Results for crystals of space group R3m: minimum direct gap and effective hole mass

We calculated minimum direct gap and effective hole mass for 6 crystals of space group R3m with PBE in FLEUR, and the results are collected in the table below. Before these calculations, the structures were relaxed with a different method, PBE+D3(BJ). Mean atomic mass is listed for reference only. It comes from the formula, not from the calculations.

```
crystal,minimum direct gap (eV),mean atomic mass (u),hole mass (mₑ)
MoTeSe,1.308,100.84,1.1
MoAsBr,0.798,83.59,1.1
ScSbTeSe2,0.608,90.45,0.6
Sb2Te2S,0.465,106.16,0.2
BiAsTeSe2,0.420,113.89,0.2
BiSbTeSe2,0.351,123.26,0.1
```

Crystals that contain antimony (3 of them) average 0.3 mₑ in effective hole mass, compared with 0.8 mₑ for the remainder. Sorting by minimum direct gap mostly sorts by effective hole mass as well: crystals with a larger minimum direct gap generally show a larger effective hole mass.